# Calculated mean nearest-neighbour distance, density and density of states near the Fermi level of crystals of space group P2/m

The table lists mean nearest-neighbour distance, density and density of states near the Fermi level for 12 crystals of space group P2/m, calculated with PBE in VASP. The mean atomic mass derives from the composition alone and was not part of the calculations.

```
crystal,mean nearest-neighbour distance (Å),density (g/cm³),DOS within 0.2 eV of the Fermi level (states/eV per atom),mean atomic mass (u)
Ta2S5,2.3918,5.001,0.530,74.60
Li4FeCuO4,1.9443,3.634,0.213,21.11
Cu2AgIr,2.6785,12.514,0.755,106.80
BaLuAl4Ge4,2.6560,5.174,0.229,71.07
HfTi2NbN4,2.1658,8.413,0.436,52.89
AgAu5,2.9117,16.885,0.268,182.12
Au3PdSn4,2.8213,10.592,0.342,146.52
BaZrAl4Ge4,2.6313,4.726,0.431,62.70
RhRu,2.6772,12.182,1.122,101.99
LaAlInAu3,2.8426,11.158,0.457,145.27
HfMo3N4,2.1947,10.310,0.452,65.30
CrMo3N4,2.1177,8.526,0.546,49.48
```

Crystals with a larger mean nearest-neighbour distance tend to have a higher mean atomic mass. An exception is BaLuAl4Ge4: its mean nearest-neighbour distance is larger than that of Ta2S5 (2.6560 Å against 2.3918 Å), but its mean atomic mass is lower (71.07 u against 74.60 u). Of all entries, AgAu5 has the largest mean nearest-neighbour distance, 2.9117 Å, and Li4FeCuO4 the smallest mean nearest-neighbour distance, 1.9443 Å.